Calculated maximum shift of a host atom, defect formation energy and outward shift of the neighbours of point defects in crystals that contain germanium

The table lists the calculated maximum shift of a host atom, defect formation energy and outward shift of the neighbours of 15 point defects in crystals that contain germanium, obtained with LDA in CP2K.

\begin{tabular}{lrrrrr}
\hline
crystal & crystal structure & defect & max. shift of a host atom (Å) & defect formation energy (eV) & mean outward shift of neighbours (Å) \\
\hline
GeSeS & – & S-on-Se antisite, sheet, cell of 36 atoms & 0.0 & -0.5 & -0.02 \\
SiGe & R3m & Ge-on-Si antisite (next to 1 Ge and 3 Si), +2.4\% biaxial strain in the (0001) plane, cell of 32 atoms & 0.0 & -0.1 & 0.03 \\
Si3Ge & C2 & Si-on-Ge antisite, cell of 24 atoms & 0.0 & 0.5 & -0.03 \\
Si3Ge3N8 & R-3m & Si-on-Ge antisite, cell of 28 atoms & 0.1 & -2.6 & -0.06 \\
Ge2SbAsTe5 & P3m1 & As-on-Ge antisite (site 2 of 2), cell of 36 atoms & 0.1 & 0.6 & -0.01 \\
Si2Ge3Sn & I-4m2 & Sn-on-Ge antisite (next to 2 Si and 2 Sn), +1\% biaxial strain in the (001) plane, cell of 54 atoms & 0.1 & 0.2 & 0.11 \\
GeSnO4 & Cmmm & Ge-on-Sn antisite, cell of 24 atoms & 0.1 & -0.2 & -0.10 \\
TiGe2SnO8 & Cmmm & O vacancy (next to 2 Ge and 1 Ti), cell of 23 atoms & 0.1 & 4.9 & 0.01 \\
Ge4Sb2Te7 & R-3m & Te-on-Sb antisite, cell of 52 atoms & 0.1 & 0.9 & 0.03 \\
Ge3Sn & Cm & Sn-on-Ge antisite (site 2 of 9), cell of 24 atoms & 0.1 & 0.1 & 0.11 \\
GeBiSbTe4 & R3m & Te vacancy (next to 3 Ge and 3 Sb), cell of 27 atoms & 0.2 & 2.2 & -0.06 \\
GeTe & Cm & Ge-on-Te antisite, −1.6\% biaxial strain in the (10-10) plane, cell of 32 atoms & 0.3 & 1.3 & -0.20 \\
GeSb2Te3S & R3m & Ge-on-Te antisite (next to 6 Sb), cell of 28 atoms & 0.4 & 1.2 & -0.18 \\
ScGe2SbTe5 & P3m1 & Sc vacancy, cell of 35 atoms & 0.6 & 4.4 & -0.04 \\
Ge2TeS & Pm & S vacancy, cell of 31 atoms & 2.6 & 2.1 & -0.90 \\
\hline
\end{tabular}

The defect formation energy is highest for the O vacancy in TiGe2SnO8 (4.9 eV) and lowest for the Si-on-Ge antisite in Si3Ge3N8 (-2.6 eV). In general, the defect formation energy is higher for crystals whose maximum shift of a host atom is larger. Compared with the Si-on-Ge antisite in Si3Ge, the Si-on-Ge antisite in Si3Ge3N8 has the larger maximum shift of a host atom (0.1 Å against 0.0 Å), yet its defect formation energy is lower, at -2.6 eV against 0.5 eV. The 4 crystals that contain silicon have a mean defect formation energy of -0.5 eV, the others one of 1.5 eV.

The defects considered are neutral, and the pure elements serve as the reservoirs for exchanged atoms.